### Band gap, volume per atom and density across a set of crystals that contain cadmium

Calculated values of band gap, volume per atom and density for 10 crystals that contain cadmium are collected in the table. The calculations used TM in VASP 6.6.1. Unlike the other columns, the mean atomic mass comes from the formula, not from the calculations.

| crystal | structure | band gap (eV) | mean atomic mass (u) | volume per atom (Å³) | density (g/cm³) |
|---|---|---|---|---|---|
| Cd7Pd3 | Im-3m | 0.00 | 110.61 | 20.373 | 9.016 |
| Y3CdN | Pm-3m | 0.00 | 78.63 | 22.175 | 5.888 |
| Mg3CdS4 | P-43m | 2.90 | 39.20 | 23.003 | 2.830 |
| MgCd3S4 | P-43m | 1.77 | 61.22 | 24.424 | 4.162 |
| AlCd2CuSe4 | I-4 | 0.70 | 78.90 | 24.598 | 5.327 |
| AlCdCuHgSe4 | I-4 | 0.32 | 89.93 | 24.732 | 6.038 |
| KCdP | P4/nmm | 0.73 | 60.83 | 24.934 | 4.051 |
| CdS | zinc blende | 1.21 | 72.23 | 25.195 | 4.761 |
| BeCd5Te4Se2 | P3m1 | 0.51 | 103.28 | 30.241 | 5.671 |
| Mg3CdTe4 | P-43m | 2.19 | 86.97 | 33.425 | 4.321 |

The band gap and the density tend to move in opposite directions: a crystal whose band gap is larger usually has a lower density. Against the trend, the density of Mg3CdTe4 (4.321 g/cm³) is higher than that of KCdP (4.051 g/cm³), even though the band gap of Mg3CdTe4 is larger, 2.19 eV against 0.73 eV.